Values of band gap, ionisation energy and electron affinity for films that contain boron

The table lists the band gap, ionisation energy and electron affinity of 6 films that contain boron, calculated with PBEsol in VASP. All calculations use structures previously relaxed with r2SCAN.

```json
[
  {"crystal": "NaBF4(001)", "crystal structure": "Cmcm", "film": "13.8 Å", "band gap (eV)": 7.89, "ionisation energy (eV)": 9.2, "electron affinity (eV)": 1.3},
  {"crystal": "AlBN2(010)", "crystal structure": "Pmc2_1", "film": "20.1 Å", "band gap (eV)": 2.17, "ionisation energy (eV)": 5.3, "electron affinity (eV)": 3.1},
  {"crystal": "AlBPN(11-20)", "crystal structure": "P3m1", "film": "7.9 Å", "band gap (eV)": 1.70, "ionisation energy (eV)": 5.2, "electron affinity (eV)": 3.5},
  {"crystal": "B4PN3(010)", "crystal structure": "Cm", "film": "6.8 Å", "band gap (eV)": 1.12, "ionisation energy (eV)": 5.7, "electron affinity (eV)": 4.6},
  {"crystal": "Al2B3As5(100)", "crystal structure": "C2", "film": "16.5 Å", "band gap (eV)": 0.92, "ionisation energy (eV)": 4.6, "electron affinity (eV)": 3.7},
  {"crystal": "B2PN(11-20)", "crystal structure": "R3m", "film": "7.2 Å", "band gap (eV)": 0.17, "ionisation energy (eV)": 5.1, "electron affinity (eV)": 4.9}
]
```

- The band gap ranges from 0.17 eV for B2PN(11-20) to 7.89 eV for NaBF4(001).
- Crystals with a larger band gap tend to have a smaller electron affinity.
- The trend does not hold for B4PN3(010) relative to Al2B3As5(100): band gap 1.12 eV against 0.92 eV, electron affinity 4.6 eV against 3.7 eV. The crystal with the larger band gap thus has the larger electron affinity.
- Mean band gap: 1.00 eV for the 3 crystals that contain phosphorus, 3.66 eV for the rest.